### Crystals that contain copper and their calculated maximum atomic spin moments

Calculations with SIESTA at the PBEsol level yielded the maximum atomic spin moments reported below for 13 crystals that contain copper. The geometries were taken from earlier relaxations performed with PBE. The mean atomic mass requires no calculation, as it is fixed by the chemical formula.

```
crystal         structure  max. spin moment of an atom (μB)  mean atomic mass (u)
MgCuO2                 Cm                             0.222                    30
NiCu5O8              R-3m                             0.001                    36
MgZn4CuO6            P3m1                             0.022                    37
Ni2CuO3            I4/mmm                             1.302                    38
Ti2CoCu            P4/nmm                             1.252                    55
Mn4Fe3Co4Ni4Cu       I4mm                             3.227                    58
Co2Ni3Cu               Cm                             1.748                    60
CoCu               P4/nmm                             1.534                    61
Ni2Cu3               Immm                             0.252                    62
Cd2Co3Cu3N2         P-4m2                             0.959                    62
MnGaCu2Se4            I-4                             4.051                    71
MnCuSb              I-4m2                             4.194                    80
Mn6CuPt5             Pmmm                             3.968                   114
```

Across the table, the maximum atomic spin moment generally follows the mean atomic mass: where the mean atomic mass is higher, the maximum atomic spin moment is usually larger too. Not all pairs follow the trend. For Ni2Cu3, the mean atomic mass is higher than for Mn4Fe3Co4Ni4Cu (62 u against 58 u), while the maximum atomic spin moment of Ni2Cu3 (0.252 μB) is smaller than that of Mn4Fe3Co4Ni4Cu (3.227 μB).